### Transverse speed of sound, elastic constant C13 and elastic constant C12 computed for crystals that contain cadmium

This table contains calculated values of the transverse speed of sound, elastic constant C13 and elastic constant C12 for 14 crystals that contain cadmium. The calculations were made with PET-OMat-S in UPET 0.3.1.

| crystal | structure | transverse speed of sound (km/s) | C13 (GPa) | C12 (GPa) |
|---|---|---|---|---|
| CdTe | R3m | 1.54 | 20 | 26.5 |
| Mg3Zn2CdTe6 | P3m1 | 1.79 | 23 | 28.8 |
| CdPbSe2 | P6_3mc | 1.04 | 17 | 29.0 |
| SrCdGe | P-6m2 | 2.03 | 23 | 29.6 |
| Cd7HgSe8 | P3m1 | 1.67 | 30 | 36.8 |
| Mg3Zn2CdSe6 | P3m1 | 2.09 | 31 | 37.0 |
| Cd4Hg2Se5S | P3m1 | 1.59 | 30 | 37.7 |
| In4CdP4S | R3m | 2.47 | 32 | 38.4 |
| LaCd2Ge2 | P-3m1 | 1.65 | 38 | 39.6 |
| Mn2Cd4Se3S3 | P3m1 | 1.81 | 34 | 42.1 |
| MgCd2HgS4 | I-42m | 1.94 | 46 | 46.0 |
| CdNi2O4 | I4_1/a | 2.53 | 115 | 81.8 |
| ZnCd2CuO4 | P3m1 | 1.81 | 84 | 83.5 |
| AlInCdO4 | R3m | 2.70 | 114 | 104.3 |

Crystals with a higher elastic constant C13 tend to have a higher transverse speed of sound as well. LaCd2Ge2 does not follow this tendency. Compared with SrCdGe, it has the higher elastic constant C13 (38 GPa against 23 GPa), but the lower transverse speed of sound (1.65 km/s against 2.03 km/s). ZnCd2CuO4 and In4CdP4S also run counter to the tendency, since for ZnCd2CuO4 a higher elastic constant C13 (84 GPa vs. 32 GPa for In4CdP4S) is accompanied by a lower transverse speed of sound (1.81 km/s vs. 2.47 km/s for In4CdP4S). Among the crystals listed, the transverse speed of sound is highest for AlInCdO4 at 2.70 km/s and lowest for CdPbSe2 at 1.04 km/s.